Calculated lattice parameter a and Poisson's ratio of crystals of space group P312

Below are the lattice parameter a and Poisson's ratio of 12 crystals of space group P312, each obtained from a MACE-MPA-0 calculation in MACE 0.3.16.

| crystal | a (Å) | Poisson's ratio |
|---|---|---|
| SrNbAsO6 | 5.19 | 0.3117 |
| PbSbAsO6 | 5.18 | 0.2945 |
| ScGaCu2O4 | 5.45 | 0.3398 |
| BaNbAsO6 | 5.23 | 0.3124 |
| Al7Rh3WMo | 4.93 | 0.3182 |
| Co3Ni3N2 | 4.54 | 0.3445 |
| CaMoSnO6 | 5.37 | 0.3030 |
| BaNbSbO6 | 5.42 | 0.3035 |
| SrBiSbO6 | 5.48 | 0.2865 |
| Al7Ir3WMo | 4.92 | 0.3250 |
| CaNbAsO6 | 5.14 | 0.3020 |
| MnAsPO6 | 4.73 | 0.2833 |

The lattice parameter a and the Poisson's ratio show no consistent connection here. The largest lattice parameter a belongs to SrBiSbO6, at 5.48 Å. The smallest lattice parameter a belongs to Co3Ni3N2, at 4.54 Å.